# Calculated Young's modulus, Debye temperature and longitudinal speed of sound for crystals that contain zinc

Below are the calculated Young's modulus, Debye temperature and longitudinal speed of sound of 15 crystals that contain zinc. The calculations used PBEsol as implemented in VASP.

| crystal | structure | Young's modulus (GPa) | elastic Debye temperature (K) | longitudinal speed of sound (km/s) |
|---|---|---|---|---|
| ZnIn | C2/m | 48.49 | 191.05 | 3.258 |
| Zn4Te2SeS | P-42m | 70.77 | 258.45 | 4.218 |
| ScZn2 | I4/mmm | 118.77 | 366.46 | 4.990 |
| Zn3SnTe4 | Pm-3m | 76.12 | 235.68 | 3.778 |
| Zn3BeS4 | P3m1 | 97.91 | 396.78 | 5.857 |
| Mg4ZnCdO6 | Pm | 228.81 | 646.08 | 7.424 |
| Zn3CuO4 | Pm-3m | 172.80 | 476.29 | 6.298 |
| ZnCdSnO4 | Pmma | 135.02 | 392.30 | 5.666 |
| Y3Zn2Au | P4/mmm | 93.15 | 260.29 | 4.032 |
| Mg2Zn2CdO5 | Imm2 | 94.82 | 383.16 | 5.955 |
| MgZnHgS3 | P3m1 | 53.88 | 242.08 | 4.342 |
| ZnInCdCuS4 | I-4 | 68.96 | 281.42 | 4.764 |
| ZnCdTe2 | R3m | 47.21 | 186.19 | 3.441 |
| MgZn3O4 | P-43m | 110.14 | 418.53 | 6.213 |
| Y2ZnS4 | spinel | 78.35 | 326.02 | 5.407 |

Of all the entries, Mg4ZnCdO6 reaches the highest longitudinal speed of sound and ZnIn the lowest, with 7.424 km/s and 3.258 km/s respectively. On the whole, longitudinal speed of sound and Debye temperature rise together in this table: where the longitudinal speed of sound is higher, the Debye temperature is mostly higher too. The comparison of MgZnHgS3 with Y3Zn2Au runs against the tendency: the longitudinal speed of sound of MgZnHgS3 is higher (4.342 km/s against 4.032 km/s), whereas its Debye temperature is lower (242.08 K against 260.29 K).